This entry lists 16 crystals of space group P-6m2 that contain silicon together with their bulk modulus and mean nearest-neighbour distance, which I obtained from r2SCAN calculations in the unnamed plane-wave code.

```
crystal	bulk modulus (GPa)	mean nearest-neighbour distance (Å)
SrMgSi	39.88	2.921
SrCdSi	47.14	2.886
BaAlSi	51.38	2.858
ScCdSi	80.99	2.713
Y2Sc2Si3	64.92	2.649
ScZnSi	96.67	2.559
W2SiGe	220.73	2.521
SiSn	63.21	2.487
Mo2SiP	217.85	2.459
SiGe	84.39	2.382
Nb2SiC	209.70	2.370
W2SiB	266.83	2.339
W2SiC	298.20	2.298
Mo2SiC	269.20	2.293
NbMoSiC	231.58	2.284
SiC	204.55	1.768
```

I see the bulk modulus and the mean nearest-neighbour distance moving in opposite directions in most cases: a crystal with a higher bulk modulus usually has a smaller mean nearest-neighbour distance. Compare W2SiB with SiC: the first has the higher bulk modulus (266.83 GPa against 204.55 GPa) and still the larger mean nearest-neighbour distance (2.339 Å against 1.768 Å). A further exception appears when I compare W2SiGe with SiGe. W2SiGe has the higher bulk modulus of the two, 220.73 GPa against 84.39 GPa, yet the mean nearest-neighbour distance of W2SiGe is larger, with 2.521 Å against 2.382 Å for SiGe. The mean nearest-neighbour distance ranges from 1.768 Å for SiC to 2.921 Å for SrMgSi.